## Selected crystals of space group P-6m2 and their calculated elastic constants C33

This table gives calculated values of the elastic constants C33 for 19 crystals of space group P-6m2. The calculations used MACE-MPA-0 and were carried out in MACE. The mean atomic mass given in the table is not a result of the calculations. It follows directly from the chemical formula.

| crystal | C33 (GPa) | mean atomic mass (u) |
|---|---|---|
| In4Ni7Au | 237.79 | 88.93 |
| Nb4AlCdC2 | 230.45 | 66.88 |
| Li7Mg | 48.84 | 9.11 |
| VMoAs2 | 231.27 | 74.18 |
| Sc2InP3 | 159.00 | 49.61 |
| Ca3TiAs2C | 82.97 | 47.14 |
| Au2SnBi | 88.81 | 180.41 |
| Ni2GeP | 214.53 | 55.25 |
| TaMoC2 | 686.91 | 75.23 |
| Al2Ni7Si2 | 279.85 | 47.36 |
| YFeNi3Cu | 272.25 | 64.06 |
| ScCo4Si | 272.35 | 51.46 |
| SiC | 417.86 | 20.05 |
| CaCdAsCl | 101.61 | 65.72 |
| Ba2Zr2Te3Se3 | 57.51 | 107.68 |
| NiPtIr6 | 440.23 | 175.89 |
| ZnGa2SnO6 | 153.64 | 41.95 |
| VPt4Ge | 264.15 | 150.65 |
| BaCdPt | 57.05 | 148.27 |

The values of the elastic constant C33 span the interval between 48.84 GPa, found for Li7Mg, and 686.91 GPa, found for TaMoC2. Within this table, the elastic constant C33 and the mean atomic mass show no clear relation to each other.